Electron affinity, band gap and ionisation energy of films with (010) faces

This data set contains 13 films with (010) faces. For each, VASP with HSEsol provides the calculated electron affinity, band gap and ionisation energy. A prior relaxation with PBEsol provides the crystal structures for these calculations.

<table>
<tr><th>crystal</th><th>crystal structure</th><th>film</th><th>electron affinity (eV)</th><th>band gap (eV)</th><th>ionisation energy (eV)</th></tr>
<tr><td>Ca2HF3(010)</td><td>–</td><td>7 Å, H at the surface</td><td>0.9</td><td>5.66</td><td>6.60</td></tr>
<tr><td>CaF2(010)</td><td>Pnma</td><td>7.1 Å</td><td>1.1</td><td>8.46</td><td>9.53</td></tr>
<tr><td>NaLiH4N2(010)</td><td>Fdd2</td><td>8.4 Å</td><td>1.4</td><td>3.58</td><td>5.00</td></tr>
<tr><td>Ca2ClF3(010)</td><td>–</td><td>7 Å, Cl at the surface</td><td>1.6</td><td>7.47</td><td>9.10</td></tr>
<tr><td>NaAgH2F4(010)</td><td>C2/m</td><td>3.5 Å</td><td>2.4</td><td>5.04</td><td>7.48</td></tr>
<tr><td>HfO2(010)</td><td>Pca2_1</td><td>10.0 Å</td><td>3.2</td><td>5.05</td><td>8.23</td></tr>
<tr><td>ScInCu2O4(010)</td><td>C2/m</td><td>4.9 Å</td><td>3.3</td><td>1.82</td><td>5.13</td></tr>
<tr><td>Si5Ge(010)</td><td>Imm2</td><td>11.6 Å, H-capped</td><td>3.5</td><td>1.51</td><td>5.00</td></tr>
<tr><td>RbHfAgTe3(010)</td><td>P2_1/m</td><td>4.2 Å</td><td>3.5</td><td>2.22</td><td>5.76</td></tr>
<tr><td>Sc5Al5In10P4N16(010)</td><td>–</td><td>8 Å, P at the surface</td><td>4.1</td><td>2.10</td><td>6.23</td></tr>
<tr><td>In3Sb2P(010)</td><td>Imm2</td><td>20.1 Å</td><td>4.2</td><td>0.80</td><td>4.99</td></tr>
<tr><td>GaIn3N4(010)</td><td>Cm</td><td>5.2 Å</td><td>4.6</td><td>1.42</td><td>6.00</td></tr>
<tr><td>RuP2(010)</td><td>Pnnm</td><td>11.7 Å</td><td>4.9</td><td>1.06</td><td>5.96</td></tr>
</table>

The band gap and the electron affinity tend to move in opposite directions: a larger band gap usually comes with a smaller electron affinity. HfO2(010) and NaLiH4N2(010) run against this tendency: HfO2(010) has the larger band gap (5.05 eV against 3.58 eV), yet its electron affinity is larger (3.2 eV against 1.4 eV). The table's largest band gap belongs to CaF2(010) (8.46 eV), its smallest to In3Sb2P(010) (0.80 eV). Averaged over the 3 crystals that contain calcium, the band gap comes to 7.20 eV. The other crystals give a mean of 2.46 eV.